Using Quantum ESPRESSO 7.5 and PBE+D3(BJ), we determined the band gap and effective electron mass of 7 crystals that contain germanium. The table summarizes these results. The crystal structures had been relaxed with PBEsol before these calculations. Values of the mean atomic mass were taken from the formula of each crystal rather than from the calculations.

| crystal | structure | mean atomic mass (u) | band gap (eV) | electron mass (mₑ) |
|---|---|---|---|---|
| Si3GeO8 | P2/m | 23.7 | 3.9 | 0.465 |
| Si6GeSnO16 | C2 | 25.7 | 4.0 | 0.881 |
| In2SiGeO7 | Cm | 40.2 | 2.6 | 0.303 |
| Si2GeSnO8 | P-4m2 | 31.3 | 3.4 | 0.544 |
| MgGeO3 | C2/m | 29.0 | 2.9 | 0.352 |
| Si3GeO8 | C2/m | 23.7 | 3.9 | 0.451 |
| SiGeO4 | F-43m | 27.5 | 4.3 | 0.494 |

The extremes of the band gap were 4.3 eV for SiGeO4 and 2.6 eV for In2SiGeO7. Crystals with a larger band gap mostly showed a larger effective electron mass as well. The comparison of Si3GeO8 (P2/m) with Si2GeSnO8 ran counter to this: a band gap of 3.9 eV against 3.4 eV came with an effective electron mass of 0.465 mₑ against 0.544 mₑ, so the effective electron mass of Si3GeO8 (P2/m) was smaller.